The table lists 10 crystals of space group R3 with their Debye temperature, bulk modulus and birefringence. All values were calculated with PBE in VASP 6.6.1.

```
crystal     elastic Debye temperature (K)  bulk modulus (GPa)  birefringence, extraordinary less ordinary index
AlGa3O6                            646.86                 205                                           -0.0259
YAl2InO6                           568.17                 175                                           -0.0853
Al3BiO6                            570.76                 173                                            0.0000
MgZnSiGeO6                         624.58                 165                                           -0.0494
LaYScAlO6                          563.72                 154                                           -0.0973
Zr3Si3N8                           508.47                 150                                           -0.0727
LuY2ScO6                           474.66                 147                                           -0.0608
LaScAlBiO6                         399.85                 125                                           -0.2991
ScGaBi2O6                          325.14                  98                                           -0.0879
NaLiNb2O6                          416.60                  78                                           -0.0884
```

The birefringence is highest for Al3BiO6 (0.0000) and lowest for LaScAlBiO6 (-0.2991). Crystals with a higher birefringence mostly have a higher Debye temperature as well. There are exceptions. YAl2InO6 and LuY2ScO6 are a counterexample. With -0.0608 against -0.0853, LuY2ScO6 has the higher birefringence. But its Debye temperature is lower: 474.66 K, against 568.17 K for YAl2InO6. Compare ScGaBi2O6 with LaYScAlO6 as well. Their birefringences are -0.0879 and -0.0973, so the birefringence of ScGaBi2O6 is higher. Their Debye temperatures are 325.14 K and 563.72 K. The Debye temperature of ScGaBi2O6 is thus lower, which again goes against the trend.